## Table of entropy at 298 K and bulk modulus for crystals of four elements

Each row of the table corresponds to one of 10 crystals of four elements and gives its entropy at 298 K and bulk modulus. The values were calculated with PBEsol using VASP.

| crystal | entropy at 298 K (J/(K·mol of atoms)) | bulk modulus (GPa) |
|---|---|---|
| TaNb3Ru4Sb4 (P-43m) | 30.8 | 188 |
| Sr2WMoO8 (I-4) | 23.2 | 72 |
| MgCuPdSn (F-43m) | 40.6 | 111 |
| ScAlInN3 (P3m1) | 17.3 | 213 |
| Li4Al4Si3Ge (P-43m) | 21.3 | 64 |
| Tl2Bi2TeSe3 (Cm) | 52.0 | 39 |
| ZnCdTeSe (Pmm2) | 42.3 | 51 |
| InBPN (R3m) | 16.7 | 136 |
| K4Mg4Sb3P (I4mm) | 37.6 | 24 |
| Sr2CaBiN (P4/mmm) | 37.6 | 51 |

- As a rule, though not without exceptions, the crystals whose entropy at 298 K is higher are those whose bulk modulus is lower.
- An example that runs the other way is ZnCdTeSe, whose entropy at 298 K of 42.3 J/(K·mol of atoms) is higher than the 37.6 J/(K·mol of atoms) of K4Mg4Sb3P, while its bulk modulus, 51 GPa, is higher than the 24 GPa found for K4Mg4Sb3P.
- Among the crystals listed, the highest bulk modulus belongs to ScAlInN3 (213 GPa) and the lowest bulk modulus to K4Mg4Sb3P (24 GPa).